Maximum zone-centre phonon frequency without LO shift and minimum direct gap of crystals that contain chlorine

The maximum zone-centre phonon frequency without LO shift and minimum direct gap shown for these 16 crystals that contain chlorine are calculated values, obtained with PBEsol in Quantum ESPRESSO 7.5.

| crystal | max. phonon at Γ, no LO shift (cm⁻¹) | minimum direct gap (eV) |
|---|---|---|
| BeCdNCl (P3m1) | 1104 | 0.464 |
| Cd2BrCl3 (P-6m2) | 296 | 0.967 |
| Sr3NCl3 (Pm-3m) | 240 | 1.114 |
| Cs2PbCl6 (Fm-3m) | 263 | 1.322 |
| YBi2ClO4 (P4/mmm) | 535 | 1.493 |
| Ca3PCl3 (Pm-3m) | 276 | 1.656 |
| K2TiCl6 (Fm-3m) | 333 | 2.067 |
| Cs2GeCl6 (Fm-3m) | 296 | 2.160 |
| Cs2SnCl6 (Fm-3m) | 294 | 2.590 |
| K5PS4Cl2 (Amm2) | 535 | 2.773 |
| Na3BrCl2 (I4/mmm) | 181 | 4.537 |
| CsKCl2 (Cmcm) | 189 | 4.573 |
| Cs2LiYCl6 (Fm-3m) | 282 | 4.846 |
| YClO (P4/nmm) | 521 | 4.859 |
| KClO3 (R3m) | 934 | 4.984 |
| BeCl2 (P3_121) | 601 | 6.524 |

Knowing the minimum direct gap of a crystal here says little about its maximum zone-centre phonon frequency without LO shift.